Take 10 crystals that contain germanium. Their elastic constant C11 and mean nearest-neighbour distance were worked out with PET-OMAD-S in UPET, and that is what the table shows.

| crystal | structure | C11 (GPa) | mean nearest-neighbour distance (Å) |
|---|---|---|---|
| GeC | rock salt | 315 | 2.17 |
| Pd6SiGe2 | P-6 | 242 | 2.48 |
| Hf3Ge3N8 | P-6 | 184 | 1.90 |
| GeS | rock salt | 181 | 2.67 |
| Si14GeSn | P-42m | 126 | 2.37 |
| ScCdGe | P6_3mc | 112 | 2.75 |
| Si2Ge3Sn3 | P3m1 | 95 | 2.50 |
| GeSn2Te2Se | P-3m1 | 78 | 2.97 |
| TaGe2Pb | P-4m2 | 66 | 2.58 |
| LiCd2Ge | F-43m | 48 | 2.92 |

GeC comes out with the highest elastic constant C11 in the table, 315 GPa, while LiCd2Ge has the lowest, 48 GPa. Looking across the table, a higher elastic constant C11 tends to come with a smaller mean nearest-neighbour distance. The tendency does not hold for every pair. GeS has the higher elastic constant C11 (181 GPa against 95 GPa for Si2Ge3Sn3), yet its mean nearest-neighbour distance of 2.67 Å is larger than that of Si2Ge3Sn3, at 2.50 Å.